### Calculated band gaps for a set of crystals of space group Cmcm

Here are the calculated band gaps for 9 crystals of space group Cmcm, obtained with PBE in CP2K. Structure relaxation was done earlier, with PBEsol. The mean atomic mass is not an output of the calculations but is fixed by the formula.

| crystal | band gap (eV) | mean atomic mass (u) |
|---|---|---|
| Ga2O3 | 1.44 | 37 |
| CrAg2O4 | 0.95 | 47 |
| ZnSn2O5 | 0.93 | 48 |
| CsCuO2 | 1.17 | 57 |
| Fe2PbS3 | 0.00 | 69 |
| SrZnTeO | 0.64 | 74 |
| Ag2S | 1.15 | 83 |
| ZnTe | 0.00 | 96 |
| Hf3Co2Ge3 | 0.00 | 109 |

In most cases, the crystal with the larger band gap has the lower mean atomic mass. Compare CsCuO2 with CrAg2O4: band gap 1.17 eV against 0.95 eV, mean atomic mass 57 u against 47 u. The band gap of CsCuO2 is larger, and still its mean atomic mass is higher. Likewise, the band gap of Ag2S is larger than that of ZnSn2O5 (1.15 eV and 0.93 eV), yet its mean atomic mass is higher, with 83 u for Ag2S and 48 u for ZnSn2O5.

Measured band gaps are usually larger than those calculated with PBE.